**Table of density and mean nearest-neighbour distance for crystals of space group Cm**

Using UPET 0.3.1 with PET-MAD-S 1.6, we calculated the density and mean nearest-neighbour distance for 8 crystals of space group Cm. The table shows what came out. The column with the mean atomic mass needs no calculation, since the formula fixes it.

```
crystal       density (g/cm³)  mean atomic mass (u)  mean nearest-neighbour distance (Å)
AlGaPN                   3.92                    35                                2.056
In3BN4                   6.58                    51                                1.853
Si8GeSn6C                4.46                    64                                2.343
Nb6AsP5                  6.71                    66                                2.541
Ge3Sn5Pb2                6.21                   123                                2.671
La2Ga3Ir2Sb3             9.00                   124                                2.646
Cd2PbTe2Se               6.32                   128                                2.776
LuZrAu3Pt               15.36                   175                                2.843
```

The mean nearest-neighbour distance spans from 1.853 Å for In3BN4 to 2.843 Å for LuZrAu3Pt. As a rule of thumb for this table, the mean atomic mass is higher in crystals whose mean nearest-neighbour distance is larger. The tendency does not hold everywhere. Compare AlGaPN and In3BN4: the mean nearest-neighbour distance is 2.056 Å for AlGaPN and 1.853 Å for In3BN4, while the mean atomic mass is 35 u for AlGaPN and 51 u for In3BN4, so the mean atomic mass of AlGaPN is lower.